Volume per atom and band gap for a set of crystals of space group C2

What follows is a table of 17 crystals of space group C2 with their volume per atom and band gap, each value calculated with PBEsol in VASP.

```
crystal        volume per atom (Å³)  band gap (eV)
LaYTa2O8                       12.8            3.9
Lu4SO5                         15.0            3.4
SiGeSn2O8                      15.8            2.6
Zr2HfSi2PbO12                  20.7            2.4
GeSnSe2S2                      27.1            1.5
Sc2ZnTe2Se2                    30.1            1.2
Al2Ag2TeSe3                    25.5            1.0
LiZnPTe2Se2                    27.1            0.8
Al2Ga2SbAs2P                   23.5            0.7
GaIn3Hg2Se8                    27.7            0.6
Lu3YMg2                        26.7            0.0
Tl2CuAgSn4P8                   24.2            0.0
ZrNbSi2Ge2                     16.0            0.0
Ta2Si3Ge                       14.8            0.0
GeSnTe2                        28.6            0.0
Ga5Sb2AsN2                     19.0            0.0
In3AgAu                        22.5            0.0
```

Sc2ZnTe2Se2 comes out with the largest volume per atom in the table (30.1 Å³), and LaYTa2O8 with the smallest volume per atom (12.8 Å³). Between the volume per atom and the band gap I can see no clear relation in this table. Averaged over the 4 crystals that contain oxygen, the volume per atom is 16.1 Å³, compared with 24.1 Å³ for the rest. The band gaps from PBEsol tend to be smaller than measured band gaps.